## Crystals that contain manganese, elastic constant C11, shear modulus and formation energy

For each of 9 crystals that contain manganese, the elastic constant C11, shear modulus and formation energy were calculated with PET-OMat-S, using UPET, and are entered in the table.

| crystal | structure | C11 (GPa) | shear modulus (GPa) | formation energy (eV/atom) |
|---|---|---|---|---|
| Mn2ReSi | Heusler | 347 | 85.7 | −0.170 |
| MnCr3GaIn | P4mm | 244 | 74.7 | 0.106 |
| Mn3CoNiPd | P4mm | 193 | 54.3 | −0.091 |
| Mn2CoAuSb2 | R3m | 141 | 36.3 | −0.067 |
| Mn2Al2GaPb | P4mm | 126 | 43.9 | 0.022 |
| Mn6AlSn | P-6m2 | 167 | 55.6 | 0.016 |
| MnAl | P4/mmm | 299 | 91.0 | −0.304 |
| NbMnB | P-62m | 475 | 173.1 | −0.571 |
| MnFeNi4Pd2 | P4/mmm | 237 | 81.6 | −0.101 |

MnCr3GaIn has the highest formation energy, at 0.106 eV/atom. NbMnB has the lowest, at −0.571 eV/atom. There is a general tendency here for a higher formation energy to go with a lower shear modulus. Compare MnCr3GaIn with Mn2CoAuSb2: MnCr3GaIn has the higher formation energy (0.106 eV/atom against −0.067 eV/atom) but the higher shear modulus (74.7 GPa against 36.3 GPa).